### Selected crystals of space group Ima2 and their calculated formation energy and density

This table gives calculated values of the formation energy and density for 9 crystals of space group Ima2. The calculations used PET-MAD-S 1.6 and were carried out in UPET 0.3.1.

```
crystal,formation energy (eV/atom),density (g/cm³)
ZrRuSi,-1.011,7.7
GaAlP2,-0.629,3.2
GaInP2,-0.415,4.5
TaWSi,-0.386,14.4
AlIn3SbAsP2,-0.359,4.8
B2PN,-0.340,3.1
GaInN2,-0.330,6.6
GaSbP2,-0.093,4.7
ZnGeN2,0.087,5.1
```

In the present set, the formation energy offers no clear indication of the density.